## Maximum shift of a host atom and density of states near the Fermi level of point defects in crystals that contain nitrogen

Listed here are 8 point defects in crystals that contain nitrogen together with their maximum shift of a host atom and density of states near the Fermi level, each value having been calculated at the PBE level in the unnamed code.

```
crystal    crystal structure                                           defect  max. shift of a host atom (Å)  DOS within 0.4 eV of the Fermi level (states/eV per atom)
In2CN                   R-3m                      N vacancy, cell of 27 atoms                          0.138                                                        0.4
ZrTi7N4                 Amm2       Ti vacancy (site 2 of 4), cell of 23 atoms                          0.127                                                        0.6
Hf4CN3                  Cmmm        N vacancy (site 2 of 2), cell of 31 atoms                          0.068                                                        0.3
Zr5C2N3                 R-3m  C-on-N antisite (site 2 of 2), cell of 40 atoms                          0.025                                                        0.3
Ti3CN2                 P-3m1       Ti vacancy (next to 6 N), cell of 23 atoms                          0.080                                                        0.3
Zr4CN3                  Pmmm        N vacancy (site 1 of 2), cell of 31 atoms                          0.091                                                        0.3
TaW2Mo2N5              P-6m2                     Mo vacancy, cell of 39 atoms                          0.132                                                        0.4
W3Mo5N8                   Cm        N vacancy (site 5 of 6), cell of 31 atoms                          0.153                                                        0.4
```

At the upper end of the range of maximum shifts of a host atom stands the N vacancy in W3Mo5N8 with 0.153 Å, and at the lower end the C-on-N antisite in Zr5C2N3 with 0.025 Å. As a rule, those crystals whose density of states near the Fermi level is higher also have a maximum shift of a host atom that is larger.

An exception is the Ti vacancy in ZrTi7N4 compared with the N vacancy in In2CN. Its density of states near the Fermi level is higher: 0.6 states/eV per atom versus 0.4 states/eV per atom. Its maximum shift of a host atom is smaller: 0.127 Å versus 0.138 Å. Splitting the table into the 5 crystals that contain carbon and the remainder gives mean maximum shifts of a host atom of 0.080 Å and 0.137 Å, respectively.